The table holds calculated minimum optical phonon frequency, density and maximum zone-centre phonon frequency without LO shift for 12 crystals that contain gallium. The method was r2SCAN, and the program was VASP.

<table>
<tr><th>crystal</th><th>structure</th><th>min. optical phonon at Γ (cm⁻¹)</th><th>density (g/cm³)</th><th>max. phonon at Γ, no LO shift (cm⁻¹)</th></tr>
<tr><td>Al2GaAsP2</td><td>Imm2</td><td>111.05</td><td>3.402</td><td>440</td></tr>
<tr><td>GaAl3N4</td><td>P-4m2</td><td>201.31</td><td>4.024</td><td>839</td></tr>
<tr><td>GaBPN</td><td>P3m1</td><td>173.79</td><td>4.412</td><td>870</td></tr>
<tr><td>Ga3P2N</td><td>P3m1</td><td>76.29</td><td>4.585</td><td>588</td></tr>
<tr><td>Sc2AlGaN4</td><td>Pmmm</td><td>24.10</td><td>4.881</td><td>720</td></tr>
<tr><td>Ga4Sb2AsP</td><td>I-4</td><td>70.27</td><td>5.245</td><td>342</td></tr>
<tr><td>YSc2GaN4</td><td>Pmmm</td><td>-130.68</td><td>5.348</td><td>624</td></tr>
<tr><td>Ga3SbAs2</td><td>Imm2</td><td>65.46</td><td>5.395</td><td>262</td></tr>
<tr><td>ScGa5N6</td><td>P-4m2</td><td>105.67</td><td>5.540</td><td>741</td></tr>
<tr><td>Ga4BiAs3</td><td>Pmm2</td><td>46.36</td><td>5.957</td><td>262</td></tr>
<tr><td>Sc2GaInN4</td><td>Pmmm</td><td>-69.46</td><td>6.056</td><td>636</td></tr>
<tr><td>YGa2N3</td><td>Immm</td><td>-264.75</td><td>6.610</td><td>613</td></tr>
</table>

The density ranges from 3.402 g/cm³ for Al2GaAsP2 to 6.610 g/cm³ for YGa2N3. As a rule, the density is lower in the crystals whose minimum optical phonon frequency is higher. The rule is not strict. The trend fails for ScGa5N6 and Sc2AlGaN4. Their minimum optical phonon frequency values are 105.67 cm⁻¹ and 24.10 cm⁻¹. Their density values are 5.540 g/cm³ and 4.881 g/cm³. The density of ScGa5N6 is higher, although its minimum optical phonon frequency is higher. Now group the crystals. Those that contain aluminium number 3. Their density averages 4.102 g/cm³, against 5.461 g/cm³ for the others.

Some entries in the table carry a minus sign. These are imaginary frequencies, written as negative numbers. We conclude that the structure is not stable in this form.